**Mean nearest-neighbour distance, Young's modulus and bulk modulus in a set of crystals of two elements**

The table covers 10 crystals of two elements. Its columns give the mean nearest-neighbour distance, Young's modulus and bulk modulus, computed with MACE-MPA-0 in MACE 0.3.16.

| crystal | structure | mean nearest-neighbour distance (Å) | Young's modulus (GPa) | bulk modulus (GPa) |
|---|---|---|---|---|
| Co11Ru | Pmm2 | 2.469 | 252.4 | 204.27 |
| CoCu4 | C2/m | 2.515 | 146.9 | 140.19 |
| Ni5Pt | C2/m | 2.534 | 239.1 | 217.53 |
| SiSn | Imm2 | 2.545 | 49.2 | 55.79 |
| CoTc3 | Imm2 | 2.598 | 269.9 | 293.94 |
| Al5Co | R-3c | 2.712 | 82.3 | 106.45 |
| NbW3 | P4/mmm | 2.779 | 337.3 | 329.15 |
| NbMo | I4_1/amd | 2.793 | 203.8 | 248.53 |
| Ag3Au | Cu3Au type | 2.940 | 74.2 | 91.53 |
| PrP | rock salt | 2.974 | 133.0 | 75.40 |

The Young's modulus ranges from 49.2 GPa for SiSn to 337.3 GPa for NbW3. Compare the Young's modulus with the bulk modulus. In most cases the crystal whose Young's modulus is higher also has the higher bulk modulus. Co11Ru is an exception. Its Young's modulus is higher than that of NbMo (252.4 GPa against 203.8 GPa). Yet its bulk modulus is lower: 204.27 GPa against 248.53 GPa.